### Point defects in crystals that contain germanium and their calculated defect formation energy, outward shift of the neighbours and maximum shift of a host atom

In the table below are the defect formation energy, outward shift of the neighbours and maximum shift of a host atom of 7 point defects in crystals that contain germanium. These values were not taken from elsewhere but calculated by us with LDA in CP2K 2026.2.

```
crystal	crystal structure	defect	defect formation energy (eV)	mean outward shift of neighbours (Å)	max. shift of a host atom (Å)
TiGe2SnO8	Cmmm	O vacancy (next to 2 Ge and 1 Ti), cell of 23 atoms	4.911	0.006	0.144
SiGe	Imm2	Si vacancy (site 3 of 5), cell of 31 atoms	2.991	-0.178	0.276
Si3Ge	P3m1	Si vacancy (next to 3 Ge and 1 Si), cell of 35 atoms	2.597	-0.198	0.221
SiGe5	Imm2	Ge vacancy (next to 2 Ge and 2 Si), cell of 29 atoms	3.181	-0.326	0.382
Ge9Sn	R3m	Ge vacancy (site 2 of 9), cell of 29 atoms	1.655	-0.518	2.042
Si4Ge3Sn	P3m1	Si vacancy (next to 1 Ge and 3 Si), cell of 31 atoms	0.917	-0.553	2.132
Ge2TeS	Pm	S vacancy, cell of 31 atoms	2.051	-0.899	2.553
```

As the outward shift of the neighbours becomes larger, the maximum shift of a host atom generally becomes smaller, though a few crystals may depart from this pattern. This tendency does not hold everywhere. The Si vacancy in SiGe has a larger outward shift of the neighbours than the Si vacancy in Si3Ge (-0.178 Å against -0.198 Å), yet its maximum shift of a host atom of 0.276 Å is larger than the 0.221 Å of the Si vacancy in Si3Ge. The largest outward shift of the neighbours in the table belongs to the O vacancy in TiGe2SnO8 (0.006 Å), and the smallest to the S vacancy in Ge2TeS (-0.899 Å). Defect energies are reported for neutral defects, with atoms exchanged against the pure elements.